Here are the elastic constant C44, effective hole mass and shear modulus I calculated for 13 crystals that contain silicon, using r2SCAN as implemented in the unnamed code.

| crystal | C44 (GPa) | hole mass (mₑ) | shear modulus (GPa) |
|---|---|---|---|
| Si4Ge5Sn (I-4m2) | 67 | 0.14 | 56.22 |
| CdSiAs2 (I-42d) | 48 | 0.16 | 34.72 |
| Si11Sn (R3) | 49 | 0.25 | 62.33 |
| Zn2SiSnP4 (I-4) | 65 | 0.26 | 50.11 |
| Si2SnC (P31m) | 66 | 0.27 | 77.41 |
| Li2CdSiTe4 (I-4) | 17 | 0.45 | 11.84 |
| TiSi2C3 (I-4m2) | 83 | 0.70 | 96.10 |
| Mg2SiSnN4 (I-4) | 133 | 1.10 | 84.00 |
| LaNbSiGeO8 (I-4m2) | 65 | 1.25 | 72.73 |
| ThSiO4 (I4_1/amd) | 64 | 1.28 | 60.44 |
| MgSiN2 (I-42d) | 182 | 1.50 | 106.91 |
| MgSiO3 (R3c) | 145 | 1.79 | 155.79 |
| Zn2SiSnO6 (R3) | 104 | 2.43 | 110.62 |

No crystal in the table has a shear modulus above that of MgSiO3, which is 155.79 GPa, or below that of Li2CdSiTe4, which is 11.84 GPa. The shear modulus follows the elastic constant C44 fairly well, in the sense that crystals whose elastic constant C44 is higher mostly have a higher shear modulus too. Not every pair fits, though. Si4Ge5Sn has an elastic constant C44 of 67 GPa and LaNbSiGeO8 one of 65 GPa, so Si4Ge5Sn is the one with the higher elastic constant C44, and still its shear modulus of 56.22 GPa is lower than the 72.73 GPa of LaNbSiGeO8. The 3 crystals that contain magnesium have a mean shear modulus of 115.57 GPa, while the others average 63.25 GPa.